# Crystals that contain sulfur: net spin moment per atom and band gap

Table entries give the net spin moment per atom and band gap for 10 crystals that contain sulfur. These values come from revTPSS calculations carried out in VASP. Before these calculations, all structures were relaxed with PBE. Unlike the other columns, the mean atomic mass comes from the formula alone. These calculations say nothing about whether every crystal listed can be made. Some of the crystals exist only on paper.

| crystal | structure | net moment per atom (μB) | mean atomic mass (u) | band gap (eV) |
|---|---|---|---|---|
| Mn2TeS | R3m | 2.46 | 67.4 | 0.00 |
| VSi2BiS2 | P4mm | 0.19 | 63.4 | 0.00 |
| VWS4 | Cmmm | 0.13 | 60.5 | 0.00 |
| Cr2CdS4 | spinel | 0.86 | 49.2 | 0.77 |
| VInSi2S2 | P4mm | 0.13 | 47.7 | 0.00 |
| Sr2Fe2S2OF2 | I4/mmm | 0.88 | 45.0 | 0.00 |
| Na5CoSO2 | P4/mmm | 0.22 | 26.4 | 0.85 |
| FeSO4 | Cmcm | 0.67 | 25.3 | 0.50 |
| MnFeS2O8 | C2/m | 0.75 | 25.2 | 0.84 |
| MnSO4 | Cmcm | 0.83 | 25.2 | 1.96 |

A mean net spin moment per atom of 1.35 μB is found for the 3 crystals that contain manganese. The rest of the table gives a mean of 0.44 μB. There is no discernible relation between the net spin moment per atom and the band gap in these data.